**Calculated distance to the site's neighbours and change in volume per atom for point defects in crystals that contain silicon**

For 16 point defects in crystals that contain silicon, the table gives the distance to the site's neighbours and change in volume per atom as calculated with GFN1-xTB using tblite.

```
crystal    crystal structure                                                              defect  mean distance to neighbours (Å)  change in volume (%)
SiC7                   P-42m  H-doped, +0.8% biaxial strain in the (001) plane, cell of 32 atoms                             1.71                 -1.33
Si5SnC6                   Cm                                          Ge-doped, cell of 24 atoms                             2.00                  0.62
Si4GeSnC4               P3m1                                           B-doped, cell of 30 atoms                             2.04                  1.13
Si4Ge3C                P-43m                                                            12.5% Al                             2.19                  1.35
Si4PbC5                 P3m1                                          As-doped, cell of 30 atoms                             2.30                  4.23
Si4Sn                  I-4m2                                                            12.5% Co                             2.31                 -5.81
CoSi2               fluorite                                          Ga-doped, cell of 24 atoms                             2.42                  1.02
Si4GeSn                 P3m1                                                             4.17% P                             2.50                 -0.72
Si4Ge3Sn3                R3m                                                             8.33% P                             2.51                 -0.54
Si5Sn3                   R3m                                                                5% P                             2.54                 -0.56
Si2GeSn                 P3m1                                          As-doped, cell of 32 atoms                             2.59                 -0.34
Si3GeSn                   Cm                                          Sb-doped, cell of 30 atoms                             2.62                 -0.53
Si5GeSn2                Cmm2                                          Ga-doped, cell of 32 atoms                             2.62                  0.41
Si3Ge3Sn2               P3m1                                          Bi-doped, cell of 32 atoms                             2.66                  0.86
Si3Ge9Sn4               P3m1                                                            8.33% In                             2.67                 -0.57
Si5Sn                  I-4m2                                          Bi-doped, cell of 30 atoms                             2.67                  0.54
```

Sorting the table by change in volume per atom leaves the distance to the site's neighbours without a clear pattern. The 5 crystals that contain carbon have a mean distance to the site's neighbours of 2.05 Å. The others average 2.56 Å.